# Distance to the site's neighbours and change in volume per atom for a set of point defects in crystals that contain potassium

Calculations with MACE-MPA-0 in MACE gave the distance to the site's neighbours and change in volume per atom of 17 point defects in crystals that contain potassium, which are collected in this table.

```
crystal     crystal structure                                                              defect  mean distance to neighbours (Å)  change in volume (%)
K4I3Cl                  Pm-3m                                          Te-doped, cell of 32 atoms                             3.59                  3.49
KI                       Immm                    25% Te, −2.25% biaxial strain in the (110) plane                             3.58                  3.12
KZnF3        cubic perovskite                                          Cd-doped, cell of 40 atoms                             2.23                  2.77
KCaCO3F                 P-6m2                                          Ba-doped, cell of 28 atoms                             2.81                  2.62
KCl                 rock salt                                          Cs-doped, cell of 32 atoms                             3.37                  2.37
K2MgZnF6                Fm-3m                                          Cs-doped, cell of 30 atoms                             2.97                  2.11
KAlSiO4                  P31c                                          Ge-doped, cell of 42 atoms                             1.76                  1.21
K2MnS2                   Ibam                                                            12.5% As                             2.47                  1.19
KAg2SbS4                I-42m                                          Cd-doped, cell of 32 atoms                             2.62                  0.99
KTaO3        cubic perovskite                                                             8.33% N                             1.99                  0.83
K5NaSb2O8                  P2                                                             6.25% N                             2.16                  0.75
KSrVO4                   Pnma                                           Y-doped, cell of 28 atoms                             2.51                  0.12
KZn2BCl2O3                R32                                          Se-doped, cell of 36 atoms                             2.27                  0.01
KZnP                 P6_3/mmc  Ba-doped, −1% biaxial strain in the (0001) plane, cell of 24 atoms                             3.47                 −0.58
K3LiGe4                  Pnma                                          Na-doped, cell of 32 atoms                             3.81                 −0.98
KCrS2                    R-3m                                          Na-doped, cell of 28 atoms                             3.04                 −1.29
RbKH2                  P4/mmm                                          Na-doped, cell of 32 atoms                             2.75                 −1.64
```

Sorting the crystals by distance to the site's neighbours did not bring the changes in volume per atom into any clear order. Of the crystals in the table, 3 contain fluorine. Their change in volume per atom averaged 2.50 %, whereas the others averaged 0.69 %. Of the crystals in the table, Te-doped K4I3Cl had the largest change in volume per atom, at 3.49 %, and Na-doped RbKH2 the smallest, at −1.64 %. The distance to the site's neighbours of Cd-doped KZnF3, 2.23 Å, was close to that of Se-doped KZn2BCl2O3, 2.27 Å. Their changes in volume per atom differed clearly, however: 2.77 % against 0.01 %.